Calculated ionisation energy and band gap for films with (001) faces

Below are ionisation energy and band gap of 6 films with (001) faces. None of the values is measured. They were computed in CP2K with PBE. These calculations start from structures relaxed with PBEsol.

| crystal | crystal structure | film | ionisation energy (eV) | band gap (eV) |
|---|---|---|---|---|
| MgTa2O6(001) | P4_2/mnm | 13.8 Å | 7.51 | 2.7 |
| Hf2SeO3(001) | – | 10 Å, Se at the surface | 6.84 | 2.3 |
| HfTiO4(001) | C2/m | 14.5 Å | 6.84 | 2.9 |
| ZnSn2O5(001) | Cmcm | 15.4 Å | 6.48 | 0.8 |
| SnS2(001) | Fd-3m | 5.2 Å | 5.91 | 1.3 |
| CsReN2F2(001) | C2/c | 9.2 Å | 5.23 | 1.7 |

At the top of the band gap range is HfTiO4(001), with 2.9 eV. At the bottom is ZnSn2O5(001), with 0.8 eV. The trend is positive. A larger band gap usually comes with a higher ionisation energy. Compare CsReN2F2(001) with ZnSn2O5(001). The band gap of CsReN2F2(001) is larger, at 1.7 eV against 0.8 eV. The ionisation energy of CsReN2F2(001) is lower, at 5.23 eV against 6.48 eV. This breaks the trend.